### Density of states near the Fermi level and net spin moment per atom of crystals that contain titanium

For each of 9 crystals that contain titanium, the table gives the density of states near the Fermi level and net spin moment per atom as calculated with LDA in VASP. The crystal structures had been relaxed beforehand with PBE+D3(BJ).

| crystal | structure | DOS within 0.2 eV of the Fermi level (states/eV per atom) | net moment per atom (μB) |
|---|---|---|---|
| Ti2VSe2S4 | P3m1 | 0.4 | 0.08 |
| Ti2VSe4S2 | P3m1 | 0.5 | 0.08 |
| HfTiVTe6 | P3m1 | 0.6 | 0.10 |
| TiVS4 | P2/m | 0.6 | 0.00 |
| TiMoTeS3 | P3m1 | 0.7 | 0.05 |
| TiCl3 | R-3 | 0.7 | 0.25 |
| TiBr3 | R-3 | 0.7 | 0.25 |
| TiReSe4 | P-6m2 | 0.8 | 0.00 |
| TiReSe2S2 | P-6m2 | 0.9 | 0.03 |

The mean net spin moment per atom is 0.05 μB over the 5 crystals that contain sulfur and 0.15 μB over the remainder. In this table the net spin moment per atom and the density of states near the Fermi level show no clear relation.